### Table of work function, mean nearest-neighbour distance and surface energy for films with (10-10) faces

For 12 films with (10-10) faces, the table gives work function, mean nearest-neighbour distance and surface energy as calculated with PBE in VASP.

```json
[
  {"crystal": "AlGa2N3(10-10)", "crystal structure": "P-3m1", "film": "10.3 Å", "work function (eV)": 5.3, "mean nearest-neighbour distance (Å)": 1.9796, "surface energy (J/m²)": 2.7},
  {"crystal": "Re2C(10-10)", "crystal structure": "P6_3/mmc", "film": "9.9 Å", "work function (eV)": 5.0, "mean nearest-neighbour distance (Å)": 2.1239, "surface energy (J/m²)": 3.6},
  {"crystal": "Co(10-10)", "crystal structure": "P6_3/mmc", "film": "4.3 Å", "work function (eV)": 4.9, "mean nearest-neighbour distance (Å)": 2.4038, "surface energy (J/m²)": 2.2},
  {"crystal": "AgAu(10-10)", "crystal structure": "R-3m", "film": "5.1 Å", "work function (eV)": 4.8, "mean nearest-neighbour distance (Å)": 2.8133, "surface energy (J/m²)": 0.8},
  {"crystal": "CoNi2Si6(10-10)", "crystal structure": "P-3m1", "film": "9.9 Å", "work function (eV)": 4.8, "mean nearest-neighbour distance (Å)": 2.3000, "surface energy (J/m²)": 1.5},
  {"crystal": "Al2InN3(10-10)", "crystal structure": "P-3m1", "film": "13.1 Å", "work function (eV)": 4.5, "mean nearest-neighbour distance (Å)": 1.9881, "surface energy (J/m²)": 2.7},
  {"crystal": "AlCu(10-10)", "crystal structure": "R-3m", "film": "5.6 Å", "work function (eV)": 4.4, "mean nearest-neighbour distance (Å)": 2.5217, "surface energy (J/m²)": 1.0},
  {"crystal": "NiAgSn2(10-10)", "crystal structure": "P-3m1", "film": "10.8 Å", "work function (eV)": 4.3, "mean nearest-neighbour distance (Å)": 2.6292, "surface energy (J/m²)": 0.8},
  {"crystal": "ZrTaC2(10-10)", "crystal structure": "R-3m", "film": "5.6 Å", "work function (eV)": 4.1, "mean nearest-neighbour distance (Å)": 2.0827, "surface energy (J/m²)": 3.5},
  {"crystal": "TaSiC2(10-10)", "crystal structure": "P6_3mc", "film": "8.3 Å", "work function (eV)": 4.0, "mean nearest-neighbour distance (Å)": 1.9177, "surface energy (J/m²)": 1.5},
  {"crystal": "ZrTiN2(10-10)", "crystal structure": "R-3m", "film": "4.5 Å", "work function (eV)": 3.9, "mean nearest-neighbour distance (Å)": 2.0042, "surface energy (J/m²)": 2.5},
  {"crystal": "Sc(10-10)", "crystal structure": "hcp", "film": "11.5 Å", "work function (eV)": 3.5, "mean nearest-neighbour distance (Å)": 3.1537, "surface energy (J/m²)": 1.2}
]
```

Sc(10-10) has the largest mean nearest-neighbour distance, 3.1537 Å, and TaSiC2(10-10) the smallest, 1.9177 Å. Mean nearest-neighbour distance and surface energy tend to move in opposite directions, a larger mean nearest-neighbour distance mostly paired with a lower surface energy. Compare Re2C(10-10) with TaSiC2(10-10): mean nearest-neighbour distance 2.1239 Å against 1.9177 Å, surface energy 3.6 J/m² against 1.5 J/m². The mean nearest-neighbour distance of Re2C(10-10) is larger, and still its surface energy is higher.